# Calculated longitudinal speed of sound, elastic constant C11 and Fermi velocity of crystals with the rock-salt structure

For 11 crystals with the rock-salt structure, the table gives longitudinal speed of sound, elastic constant C11 and Fermi velocity as calculated with PBE in CP2K 2026.2.

| crystal | longitudinal speed of sound (km/s) | C11 (GPa) | mean Fermi velocity (×10⁵ m/s) |
|---|---|---|---|
| InC | 5.215 | 209 | 7.7 |
| HfAs | 4.415 | 312 | 8.3 |
| LaBi | 3.306 | 119 | 6.2 |
| ZrGe | 5.117 | 260 | 4.6 |
| CrTe | 4.245 | 146 | 7.4 |
| ScBi | 3.618 | 132 | 6.2 |
| HfP | 5.098 | 362 | 8.9 |
| WC | 6.239 | 767 | 7.4 |
| YSe | 4.563 | 196 | 8.4 |
| VC | 10.146 | 650 | 4.7 |
| InS | 3.770 | 68 | 7.5 |

Of the crystals in the table, WC has the highest elastic constant C11, 767 GPa, and InS the lowest elastic constant C11, 68 GPa. As a rule, a higher elastic constant C11 goes with a higher longitudinal speed of sound in this table. HfAs runs against this: its elastic constant C11 is higher than that of InC (312 GPa against 209 GPa), yet its longitudinal speed of sound, 4.415 km/s, is lower than the 5.215 km/s of InC. A mean elastic constant C11 of 542 GPa belongs to the 3 crystals that contain carbon. For the remaining crystals it is 199 GPa.